# Gold-doped crystals and their change in volume per atom and distance to the site's neighbours

The table that follows gathers 11 gold-doped crystals together with their change in volume per atom and distance to the site's neighbours. The values are not measured but calculated, with MACE-MPA-0 as implemented in MACE 0.3.16.

```
crystal     crystal structure                      defect  change in volume (%)  mean distance to neighbours (Å)
PtRhW6                 P4/mmm  Au-doped, cell of 32 atoms                 0.323                            2.840
CuSn                NiAs type  Au-doped, cell of 32 atoms                 1.562                            2.789
Na2PdC2                 P-3m1  Au-doped, cell of 30 atoms                 0.168                            2.016
AlPt3              Cu3Au type  Au-doped, cell of 32 atoms                 0.415                            2.805
MgCu                CsCl type  Au-doped, cell of 32 atoms                −0.845                            2.724
AlPd                CsCl type  Au-doped, cell of 32 atoms                 0.698                            2.694
Ga5Ni                  I4/mcm  Au-doped, cell of 24 atoms                 4.217                            2.751
AlAg                     P3m1  Au-doped, cell of 32 atoms                −0.038                            2.947
Hf3N4                   I-43d  Au-doped, cell of 28 atoms                 2.512                            2.437
Sn2PbTeSe2               P2_1  Au-doped, cell of 24 atoms                 1.138                            3.142
Zn2Al3InO8                 Cm  Au-doped, cell of 28 atoms                 2.012                            2.248
```

No crystal in the table exceeds Au-doped Ga5Ni in change in volume per atom (4.217 %), and none falls below Au-doped MgCu (−0.845 %). I have looked for a pattern linking change in volume per atom and distance to the site's neighbours in these data and found none that is clear.